Crystals of space group P2_1/c: band gaps

We report here the band gaps of 9 crystals of space group P2_1/c, as calculated at the PBE level in GPAW. All calculations were carried out on structures relaxed beforehand with PBEsol. The column for mean atomic mass requires no calculation, since it is fixed by the formula of each crystal.

```
crystal    band gap (eV)  mean atomic mass (u)
AgSb2               0.30                117.13
TiSe2O6             2.57                 33.53
OsSbSe              1.18                130.32
GeTe2O6             3.53                 47.09
CrInBr3             0.31                 81.31
Sc2ZrPbO6           1.51                 48.43
ZrSiO4              2.65                 30.55
WMoO4               0.00                 57.30
CoCuTe4             0.00                105.48
```

Crystals with a higher mean atomic mass generally have a smaller band gap. This tendency is not without exceptions. OsSbSe has a higher mean atomic mass than WMoO4 (130.32 u against 57.30 u), yet its band gap is larger (1.18 eV against 0.00 eV). The 5 crystals that contain oxygen have a mean band gap of 2.05 eV, compared with 0.45 eV for the remainder.